# Minimum direct gaps in crystals that contain germanium

Here we collect the minimum direct gaps of 9 crystals that contain germanium. The values come from calculations with r2SCAN, run in GPAW. A separate relaxation with rev-vdW-DF2 gave the crystal structures used here. The mean atomic mass comes from the chemical formula, not from the calculations.

| crystal | structure | mean atomic mass (u) | minimum direct gap (eV) |
|---|---|---|---|
| GeSiC2 | P-3m1 | 31 | 1.9 |
| Ge2BiSb3Te8 | Pm | 124 | 0.2 |
| Ge8Te2Se5S | Pm | 79 | 0.8 |
| GeSnF4 | P4/nmm | 45 | 3.0 |
| Ge2Sb2S5 | P-3m1 | 61 | 0.5 |
| GeBi2Sb2Se7 | P3m1 | 107 | 0.3 |
| MgGeO2 | Cm | 32 | 2.3 |
| Ge3SnTeSe3 | Pm | 88 | 0.7 |
| Ge2BiSbS5 | P3m1 | 71 | 0.7 |

The smallest minimum direct gap belongs to Ge2BiSb3Te8 (0.2 eV). The largest belongs to GeSnF4 (3.0 eV). The mean atomic mass tends to fall as the minimum direct gap rises. When the minimum direct gap is larger, the mean atomic mass is mostly lower. An exception is Ge8Te2Se5S. Its minimum direct gap of 0.8 eV is larger than the 0.5 eV of Ge2Sb2S5. Its mean atomic mass of 79 u is higher than the 61 u of Ge2Sb2S5. We can split the table in two. The 4 crystals that contain antimony average 0.4 eV in minimum direct gap. The others average 1.7 eV.